We calculated the Poisson's ratio and bulk modulus of 15 crystals that contain selenium. The method was MACE-MPA-0, and the program was MACE.

```
crystal               Poisson's ratio  bulk modulus (GPa)
SiSnSe4 (Fmm2)                  0.249                14.7
Sn4Se7S (R3m)                   0.260                34.1
Ba4Se3S (Pm-3m)                 0.262                42.3
InSe (Pnnm)                     0.272                21.3
MnSnSe3 (R3)                    0.279                31.6
AlInSe2 (P4/mmm)                0.306                45.5
Zn4SeS3 (P-43m)                 0.307                67.1
Zn4Te2SeS (P2/m)                0.308                61.2
Na2LiGa3Se3S3 (P31m)            0.328                40.8
In2CuAsSe2 (I-4m2)              0.329                50.8
MgZnCd2TeSe3 (P1)               0.330                42.2
Mg2SeS (P-4m2)                  0.343                52.5
Mg2SeS (P3m1)                   0.345                48.9
ZnHg2Se2S (Cm)                  0.347                47.0
PdPtSe4 (P2_1/c)                0.350                79.8
```

Crystals with a higher bulk modulus mostly have a higher Poisson's ratio as well. There are exceptions. Compare Zn4SeS3 and ZnHg2Se2S: bulk modulus 67.1 GPa and 47.0 GPa, Poisson's ratio 0.307 and 0.347. Here the crystal with the higher bulk modulus has the lower Poisson's ratio, against the trend. AlInSe2 and Na2LiGa3Se3S3 also break the trend. The bulk modulus of AlInSe2 is higher, at 45.5 GPa against 40.8 GPa. But the Poisson's ratio of AlInSe2 is lower, at 0.306 against 0.328.